## Calculated density, lattice parameter a and Fermi velocity of crystals of space group P-3m1 that contain tin

Below are 7 crystals of space group P-3m1 that contain tin with their density, lattice parameter a and Fermi velocity, as calculated using CP2K 2026.2 with PBE. Mean atomic masses were derived from the formulas, not obtained from the calculations.

| crystal | density (g/cm³) | mean atomic mass (u) | a (Å) | mean Fermi velocity (×10⁵ m/s) |
|---|---|---|---|---|
| TaSn | 9.933 | 150 | 4.4462 | 3.7 |
| AuPtSn2 | 11.606 | 157 | 4.3314 | 7.2 |
| NiPtSn2 | 10.414 | 123 | 4.1333 | 7.9 |
| AgPtSn2 | 9.842 | 135 | 4.2902 | 8.3 |
| PdPtSn2 | 10.530 | 135 | 4.1992 | 8.5 |
| CuPtSn2 | 10.020 | 124 | 4.2288 | 8.5 |
| AgAuSn2 | 9.248 | 136 | 4.4467 | 10.2 |

As a general tendency, a larger lattice parameter a goes with a higher mean atomic mass in this table. Compare AgAuSn2 with AuPtSn2. The lattice parameter a of AgAuSn2 is larger (4.4467 Å against 4.3314 Å), yet its mean atomic mass (136 u) is lower than that of AuPtSn2 (157 u).